Formation energy, density, maximum atomic spin moment and lattice parameter a calculated for crystals of space group Pmm2 that contain platinum

We calculated the formation energy, density, maximum atomic spin moment and lattice parameter a of 9 crystals of space group Pmm2 that contain platinum with PBE in the unnamed code. The results are collected in the table.

```
crystal      formation energy (eV/atom)  density (g/cm³)  max. spin moment of an atom (μB)  a (Å)
MnFe2Pd7Pt2                     -0.1733           12.130                              3.86  3.897
MnNi2Pt                         -0.2164           12.006                              3.43  3.681
MnFe2Co7Pt2                     -0.0527           11.035                              3.31  3.673
MnFeNi5Pt                       -0.1461           10.402                              3.36  3.646
MnFe2Ni7Pt2                     -0.1581           11.037                              3.48  3.643
MnFe2Pt                         -0.0450           11.182                              3.34  3.100
NiCuAuPt                        -0.0384           15.044                              0.63  2.804
FeCuAuPt                        -0.0766           14.595                              3.09  2.800
ZnCoPdPt                        -0.2353           12.591                              1.98  2.785
```

The maximum atomic spin moment and the lattice parameter a tend to rise together: a larger maximum atomic spin moment usually comes with a larger lattice parameter a. The tendency fails for MnFe2Ni7Pt2 and MnFe2Co7Pt2. Although MnFe2Ni7Pt2 has the larger maximum atomic spin moment, 3.48 μB against 3.31 μB, its lattice parameter a of 3.643 Å is smaller than the 3.673 Å of MnFe2Co7Pt2. Of the crystals in the table, 6 contain manganese. Their mean lattice parameter a is 3.607 Å, while the others average 2.796 Å.